# Computed distance to the site's neighbours and change in volume per atom for phosphorus-doped crystals

Using PBEsol in the unnamed code, distance to the site's neighbours and change in volume per atom were calculated for 15 phosphorus-doped crystals, and the table gives the results.

| crystal | crystal structure | defect | mean distance to neighbours (Å) | change in volume (%) |
|---|---|---|---|---|
| SrTiO3 | cubic perovskite | P-doped, cell of 40 atoms | 1.76 | -2.425 |
| VSiC2 | P3m1 | P-doped, cell of 48 atoms | 1.83 | -0.386 |
| AlB2 | P6/mmm | P-doped, cell of 72 atoms | 1.86 | 2.352 |
| ScB2 | P6/mmm | P-doped, cell of 24 atoms | 1.93 | 2.513 |
| RuB2 | Pmmn | P-doped, cell of 24 atoms | 2.03 | 3.679 |
| SrCaRu2O6 | Amm2 | P-doped, cell of 30 atoms | 2.03 | 4.814 |
| CoPtO2 | R-3m | P-doped, cell of 28 atoms | 2.05 | 3.333 |
| SnO2 | Pbcn | P-doped, cell of 24 atoms | 2.19 | 7.829 |
| Mg2ZnCdO4 | P3m1 | P-doped, cell of 32 atoms | 2.30 | 3.158 |
| Si3Ge3SnC | Pmm2 | P-doped, cell of 32 atoms | 2.38 | 3.414 |
| V5S4 | I4/m | P-doped, cell of 27 atoms | 2.39 | 0.195 |
| AlAs | zinc blende | P-doped, cell of 54 atoms | 2.50 | 0.233 |
| Si5Ge6Pb | P3m1 | P-doped, cell of 36 atoms | 2.52 | -0.301 |
| HgTe | zinc blende | P-doped, cell of 32 atoms | 2.73 | 0.123 |
| Nb3Te | Pm-3n | P-doped, cell of 32 atoms | 2.84 | -1.484 |

At the top of the range, P-doped Nb3Te reaches a distance to the site's neighbours of 2.84 Å. At the bottom stands P-doped SrTiO3 with 1.76 Å. No clear link between the change in volume per atom and the distance to the site's neighbours can be seen here. The 3 crystals that contain boron have a mean distance to the site's neighbours of 1.94 Å, the others one of 2.29 Å.